### Calculated formation energy, mean nearest-neighbour distance and density of crystals that contain hafnium

The table lists the formation energy, mean nearest-neighbour distance and density of 18 crystals that contain hafnium, calculated with PBEsol in VASP. The mean atomic mass is given for reference. It comes from the formula, not from the calculations.

```
crystal                 formation energy (eV/atom)  mean atomic mass (u)  mean nearest-neighbour distance (Å)  density (g/cm³)
HfSi7C8 (P3m1)                             -0.1852                 29.45                                 1.91             4.46
HfSi5C6 (P3m1)                             -0.1594                 32.58                                 1.91             4.84
HfTiV2O8 (Pm)                              -2.8027                 38.02                                 1.83             3.80
SrCaHfNbO6 (I-4)                           -3.1746                 49.51                                 2.12             6.42
Ba3HfTi2O9 (Cm)                            -3.3053                 55.35                                 2.14             6.96
YHfNO2 (Pmma)                              -2.6676                 62.68                                 2.08             7.80
Ba4Zr2HfPbO12 (I4/mmm)                     -3.0484                 65.47                                 2.25             7.37
HfTiW2Si8 (Amm2)                           -0.3290                 68.23                                 2.51             7.89
Hf3WO8 (P2/m)                              -3.1047                 70.61                                 2.04             9.69
Hf5Ti3N8 (C2/m)                            -1.9506                 71.76                                 2.18            11.19
HfCo5NiGe6 (Cmm2)                          -0.3993                 74.43                                 2.42             9.69
HfTaNb2N4 (P2/m)                           -1.3869                 75.16                                 2.19            11.66
ZrHfPb2O6 (Pm)                             -2.6125                 78.01                                 2.10             9.08
ZrHf3Si6Ge2 (C2)                           -0.6060                 78.37                                 2.64             8.03
ZrHf6InN8 (Fm-3m)                          -1.6209                 86.81                                 2.25            12.49
ZrHf2W2N5 (Imm2)                           -1.2387                 88.59                                 2.18            13.56
HfTiIr2Si4 (Pm)                            -0.5600                 90.39                                 2.42            10.33
ZrHf (CsCl type)                            0.1154                134.86                                 3.03            10.42
```

Of all entries, ZrHf has the largest mean nearest-neighbour distance (3.03 Å). The smallest belongs to HfTiV2O8 (1.83 Å). As a rule, the mean nearest-neighbour distance is larger for the crystals whose mean atomic mass is higher. One exception is ZrHf2W2N5 against HfTiW2Si8: ZrHf2W2N5 has the higher mean atomic mass (88.59 u against 68.23 u), yet its mean nearest-neighbour distance is smaller (2.18 Å against 2.51 Å). ZrHfPb2O6 and ZrHf3Si6Ge2 have nearly the same mean atomic mass (78.01 u and 78.37 u) but clearly different mean nearest-neighbour distances (2.10 Å and 2.64 Å).